## Calculated change in volume per atom and substitution energy for point defects in crystals that contain manganese

Each row is one of 11 point defects in crystals that contain manganese. The columns give the change in volume per atom and substitution energy. These are calculated values (PBEsol, the unnamed code).

```
crystal      crystal structure                      defect  change in volume (%)  substitution energy (eV)
LiMg6MnO8               P4/mmm  Cl-doped, cell of 32 atoms                  5.90                      4.77
MnB2                    P6/mmm  Al-doped, cell of 24 atoms                  5.10                      3.52
MnCN2                     R-3m   P-doped, cell of 32 atoms                  3.27                      2.10
MnFe3Ni2Pt2               Pmmm  Cu-doped, cell of 32 atoms                 -1.35                      0.85
MgMn4O6                    P-1  Fe-doped, cell of 33 atoms                 -0.38                      0.84
MnTe                      Cmcm   I-doped, cell of 32 atoms                  1.93                      0.29
MnNi                 CsCl type  Zn-doped, cell of 32 atoms                  0.47                      0.17
MnFe2Si                Heusler  Ru-doped, cell of 32 atoms                  1.29                      0.10
Mn2Fe2Co                  I4mm  Pt-doped, cell of 25 atoms                  1.18                     -0.05
MnCdSe2                     Cm   S-doped, cell of 32 atoms                 -0.85                     -0.26
MnSnO3                     R3c  Ga-doped, cell of 40 atoms                 -2.05                     -0.65
```

The change in volume per atom spans from -2.05 % for Ga-doped MnSnO3 to 5.90 % for Cl-doped LiMg6MnO8. Compare the change in volume per atom and substitution energy columns. Mostly, where the change in volume per atom is larger, the substitution energy is higher too. Compare Ru-doped MnFe2Si (change in volume per atom 1.29 %, substitution energy 0.10 eV) with Cu-doped MnFe3Ni2Pt2 (change in volume per atom -1.35 %, substitution energy 0.85 eV). Ru-doped MnFe2Si has the larger change in volume per atom, yet the lower substitution energy. Compare Pt-doped Mn2Fe2Co with Fe-doped MgMn4O6 as well. The change in volume per atom is 1.18 % for Pt-doped Mn2Fe2Co and -0.38 % for Fe-doped MgMn4O6. So Pt-doped Mn2Fe2Co has the larger change in volume per atom. But the substitution energy of Pt-doped Mn2Fe2Co (-0.05 eV) is lower than that of Fe-doped MgMn4O6 (0.84 eV). This is a further exception.

Defect energies here refer to the pure elements as the source and sink of atoms. The defects are neutral.